Densities of states near the Fermi level of crystals of space group P3m1 that contain carbon

Calculations with PBEsol in FLEUR give the densities of states near the Fermi level of the 17 crystals of space group P3m1 that contain carbon shown in the table. The geometries used here come from an earlier relaxation with r2SCAN. The mean atomic mass column is derived from the formula of each crystal, not calculated.

```
crystal     DOS within 0.2 eV of the Fermi level (states/eV per atom)  mean atomic mass (u)
Si3C                                                             0.20                 24.07
Ti2VCN2                                                          0.46                 31.12
MoSi2C3                                                          0.24                 31.36
TiNb2CN2                                                         0.45                 45.62
WSi2C3                                                           0.26                 46.01
TiMo3CN3                                                         0.32                 48.72
ZrNb2CN2                                                         0.42                 52.84
Nb2Mo2CN3                                                        0.40                 53.97
NbMo3CN3                                                         0.33                 54.35
Ru2Mo2CN3                                                        0.82                 56.01
AlWC2                                                            0.43                 58.71
TiNbWC3                                                          0.38                 60.11
Zr2Hf2CN3                                                        0.26                 74.18
TaWMo2C4                                                         0.35                 75.59
HfNbWC3                                                          0.35                 81.88
ZrTa3Al2C2                                                       0.34                 89.01
TaWC2                                                            0.61                 97.20
```

No clear trend connects the density of states near the Fermi level with the mean atomic mass for these crystals. At one end of the density of states near the Fermi level range stands Ru2Mo2CN3 with 0.82 states/eV per atom. At the other end stands Si3C with 0.20 states/eV per atom. Of the crystals in the table, 3 contain silicon. Their mean density of states near the Fermi level is 0.23 states/eV per atom, against 0.42 states/eV per atom for the others.

Whether every crystal in the list can be made is not decided by such calculations. Some of them are purely hypothetical.